## Calculated density, formation energy and mean nearest-neighbour distance of crystals of space group Cm that contain tellurium

This section turns to 9 crystals of space group Cm that contain tellurium, whose density, formation energy and mean nearest-neighbour distance were computed with PET-MAD-S 1.6 as implemented in UPET 0.3.1 and are listed in the table that follows. It should be kept in mind that the mean atomic mass is determined by the formula and is not an outcome of the calculations.

```
crystal      mean atomic mass (u)  density (g/cm³)  formation energy (eV/atom)  mean nearest-neighbour distance (Å)
Hg7Te5SeS                   153.8            7.695                     −0.2079                               2.7329
ZnHg2Te2S                   125.6            7.037                     −0.3643                               2.5257
ZnCd3Te4                    114.1            5.667                     −0.5719                               2.7511
ZnCd2Te3                    112.2            5.669                     −0.5733                               2.7255
PtGe4Te3Se2                 102.6            7.107                     −0.0914                               2.7039
Mg2Hg2TeSe3                 101.8            5.718                     −0.7898                               2.6372
Mg3Cd4Te6Se                  97.7            4.837                     −0.8282                               2.7551
Mg2Cd2TeSe3                  79.7            4.544                     −1.0336                               2.6266
Mg2Zn2TeSe3                  68.0            4.337                     −1.0639                               2.5141
```

The highest formation energy in the table is found for PtGe4Te3Se2, namely −0.0914 eV/atom, and the lowest for Mg2Zn2TeSe3, namely −1.0639 eV/atom. In most cases, a crystal whose formation energy is higher than that of another also has the higher density of the two, though some pairs depart from this pattern.

An exception can be seen in ZnCd3Te4 compared with Mg2Hg2TeSe3, since ZnCd3Te4 has a higher formation energy (−0.5719 eV/atom as opposed to −0.7898 eV/atom) but a lower density (5.667 g/cm³ as opposed to 5.718 g/cm³). The 4 crystals that contain magnesium have a mean formation energy of −0.9289 eV/atom, while the remaining ones have a mean of −0.3618 eV/atom. The series Mg2Zn2TeSe3 −1.0639 eV/atom, Mg2Cd2TeSe3 −1.0336 eV/atom, Mg2Hg2TeSe3 −0.7898 eV/atom replaces one element by its heavier counterparts in the same group, and with each replacement the formation energy increases.